# Distance to the site's neighbours and change in volume per atom for a set of phosphorus-doped crystals

This table gives calculated distance to the site's neighbours and change in volume per atom for 9 phosphorus-doped crystals. The method is PET-OMat-S, and the calculations were done in UPET.

```
crystal,crystal structure,defect,mean distance to neighbours (Å),change in volume (%)
Zn3CdO4,P3m1,"P-doped, cell of 48 atoms",2.290,2.4
Si2Ge,P3m1,"P-doped, cell of 24 atoms",2.382,-0.7
Zn3HgS4,P-4m2,"P-doped, +1.2% biaxial strain in the (001) plane, cell of 32 atoms",2.301,0.2
ZnCu2GeS4,Pmn2_1,"P-doped, cell of 32 atoms",2.265,0.3
Si,diamond,"P-doped, cell of 54 atoms",2.362,-0.4
MnCoTeC,Pmn2_1,"P-doped, cell of 32 atoms",2.340,2.3
BaLa2PdO5,P4/mbm,"P-doped, cell of 36 atoms",2.188,3.4
Ge15Sn,Cm,"P-doped, cell of 32 atoms",2.468,-0.4
SiGe,Pmma,"P-doped, cell of 32 atoms",2.404,-0.2
```

There is a broad trend in the table. A larger change in volume per atom tends to go with a smaller distance to the site's neighbours, though not in every case. Compare P-doped Ge15Sn with P-doped Si2Ge. With -0.4 % against -0.7 %, P-doped Ge15Sn has the larger change in volume per atom. Its distance to the site's neighbours, however, is larger, at 2.468 Å against 2.382 Å. At one end of the change in volume per atom column stands P-doped BaLa2PdO5 with 3.4 %. At the other end stands P-doped Si2Ge with -0.7 %. Splitting the table helps here. The 4 crystals that contain germanium have a mean change in volume per atom of -0.2 %, the others one of 1.6 %.